For 18 films that contain chlorine the table gives minimum direct gap, ionisation energy and electron affinity. The numbers were calculated with PBE, run in CP2K 2026.2. Structure relaxation was done first, with PBEsol, and the values here build on those structures.

| crystal | crystal structure | film | minimum direct gap (eV) | ionisation energy (eV) | electron affinity (eV) |
|---|---|---|---|---|---|
| Li2BrCl(11-20) | P3m1 | 4.0 Å | 5.663 | 7.6 | 2.1 |
| NaLiCl2(110) | P4/mmm | 5.4 Å | 5.491 | 7.0 | 1.5 |
| LaCl3(0001) | P6_3/m | 4.3 Å | 5.297 | 8.3 | 3.1 |
| Li4BrCl3(010) | C2/m | 3.6 Å | 5.060 | 7.0 | 2.0 |
| RbCl(001) | rock salt | 6.5 Å | 4.788 | 6.0 | 1.2 |
| CsRbCl2(10-10) | P-3m1 | 16.0 Å | 4.604 | 6.3 | 1.7 |
| Rb2K3Cl5(010) | C2/m | 10.7 Å | 4.336 | 5.5 | 1.2 |
| NaCl(110) | rock salt | 7.9 Å | 4.314 | 6.3 | 2.0 |
| BaCSNCl(010) | P2_1/m | 9.1 Å | 4.052 | 5.7 | 1.7 |
| Rb2CdCl4(100) | I4/mmm | 10.4 Å | 3.697 | 6.3 | 2.9 |
| GaCl2(001) | Pnna | 14.2 Å | 3.667 | 7.0 | 3.3 |
| Rb4HCl3(110) | P4/mmm | 16.2 Å | 3.290 | 3.9 | 0.8 |
| ZnCl2(100) | Pna2_1 | 9.6 Å | 3.244 | 7.1 | 3.9 |
| Si4Cl(111) | – | 13 Å, H-capped, Cl at the surface | 1.582 | 5.7 | 4.8 |
| CuCl(10-10) | wurtzite | 9.7 Å | 1.263 | 5.4 | 4.1 |
| Si3GeCl(010) | – | 13 Å, H-capped, Cl at the surface | 0.766 | 5.8 | 5.1 |
| PbHCl(11-20) | P6_3/mmc | 5.9 Å | 0.629 | 4.1 | 3.5 |
| Si2Ge2Cl(010) | – | 13 Å, H-capped, Cl at the surface | 0.556 | 5.7 | 5.3 |

Minimum direct gap and electron affinity roughly move against each other: where the minimum direct gap is larger, the electron affinity is mostly smaller. Compare LaCl3(0001) and Rb4HCl3(110). The minimum direct gap of LaCl3(0001) is larger (5.297 eV against 3.290 eV), but its electron affinity is larger (3.1 eV against 0.8 eV). The largest electron affinity belongs to Si2Ge2Cl(010), at 5.3 eV, and the smallest electron affinity to Rb4HCl3(110), at 0.8 eV. The mean electron affinity is 5.1 eV for the 3 crystals that contain silicon and 2.3 eV for all the others.